The change in volume per atom and distance to the site's neighbours given below for 11 point defects in crystals that contain silicon were obtained from PBE calculations performed with GPAW.

```
crystal     crystal structure                                           defect  change in volume (%)  mean distance to neighbours (Å)
NiSi2                fluorite                                           25% Bi                 23.10                           2.6873
Pd4Si3Ge                   Pm  16.7% Sb, −3% biaxial strain in the (010) plane                  4.11                           2.7502
Si4GeC3                  Amm2                                          16.7% B                  2.56                           2.0059
ZrTiSi2Ge2                 P2                                           25% Hf                  1.50                           2.8511
Si5GeSn2                 P3m1                       In-doped, cell of 32 atoms                  1.27                           2.5666
Ti2Si3C5                 P3m1                                           25% Nb                  0.92                           2.0596
Co2PdPtSi2              P-4m2                                         12.5% Cu                  0.76                           2.3766
LaSi2                I4_1/amd                       Ge-doped, cell of 30 atoms                  0.58                           2.4970
HfTiSi4                  F222                       Zr-doped, cell of 36 atoms                  0.20                           2.7658
Si3Ge                      Cm                                          16.7% P                 -1.09                           2.3983
NiPtSi2                Pmn2_1                                           25% Fe                 -3.55                           2.5060
```

The data do not reveal any clear connection between the distance to the site's neighbours and the change in volume per atom. NiSi2 with 25% Bi shows the largest change in volume per atom of all entries, 23.10 %. At the other end of the range lies NiPtSi2 with 25% Fe, with -3.55 %.